For 9 crystals that contain hydrogen I calculated the mean nearest-neighbour distance and minimum direct gap with LAK, using VASP 6.6.1. The results are in the table. Mean atomic mass is taken from the formula and is not an output of the runs.

```
crystal                    mean atomic mass (u)  mean nearest-neighbour distance (Å)  minimum direct gap (eV)
YScH6O6 (P-6)                             16.85                               1.1615                    4.417
CaH12Br2O6 (P321)                         14.67                               1.1794                    4.463
ScHO2 (Pa-3)                              19.49                               1.4479                    4.666
InHO2 (Pa-3)                              36.96                               1.4612                    2.531
LuHO2 (Pa-3)                              51.99                               1.4814                    5.345
LiSrH3 (cubic perovskite)                 19.52                               2.0667                    3.600
K2ZnH4 (I4/mmm)                           21.09                               2.1244                    3.307
SrHF (half-Heusler)                       35.88                               2.5273                    5.072
CsBaH3 (cubic perovskite)                 54.65                               2.8110                    2.572
```

I get the largest mean nearest-neighbour distance for CsBaH3, at 2.8110 Å, and the smallest mean nearest-neighbour distance for YScH6O6, at 1.1615 Å. Sorting by mean nearest-neighbour distance roughly sorts by mean atomic mass too, since larger mean nearest-neighbour distances tend to come with higher mean atomic masses. An exception is LiSrH3: its mean nearest-neighbour distance is larger than that of InHO2 (2.0667 Å against 1.4612 Å), yet its mean atomic mass is lower (19.52 u against 36.96 u). ScHO2 and InHO2 have nearly the same mean nearest-neighbour distance (1.4479 Å and 1.4612 Å) but clearly different mean atomic masses: 19.49 u and 36.96 u.